For 9 crystals that contain antimony, the density, bulk modulus and density of states near the Fermi level were obtained from PBE calculations carried out with CP2K 2026.2, and the results are collected in the following table.

| crystal | structure | density (g/cm³) | bulk modulus (GPa) | DOS within 0.2 eV of the Fermi level (states/eV per atom) |
|---|---|---|---|---|
| Ru3Sb | Cu3Au type | 11.3 | 225 | 1.86 |
| Ru3Sb | Pmmn | 11.3 | 224 | 1.05 |
| LaPdBiSb | P4/nmm | 8.7 | 60 | 0.62 |
| AlSb | rock salt | 5.1 | 60 | 0.59 |
| SnSb | rock salt | 6.6 | 50 | 0.47 |
| AlGaSbN | Pmm2 | 5.1 | 73 | 0.31 |
| LaAgBiSb | P4/nmm | 8.5 | 58 | 0.31 |
| AlInSbP | R3m | 4.3 | 52 | 0.08 |
| Ga2InSbP2 | Imm2 | 4.7 | 56 | 0.02 |

As a rule, those crystals whose density of states near the Fermi level is higher also have a density that is higher. Not every crystal fits. AlSb has a higher density of states near the Fermi level than LaAgBiSb (0.59 states/eV per atom against 0.31 states/eV per atom), but a lower density (5.1 g/cm³ against 8.5 g/cm³). The density of states near the Fermi level ranges from 0.02 states/eV per atom for Ga2InSbP2 to 1.86 states/eV per atom for Ru3Sb (Cu3Au type).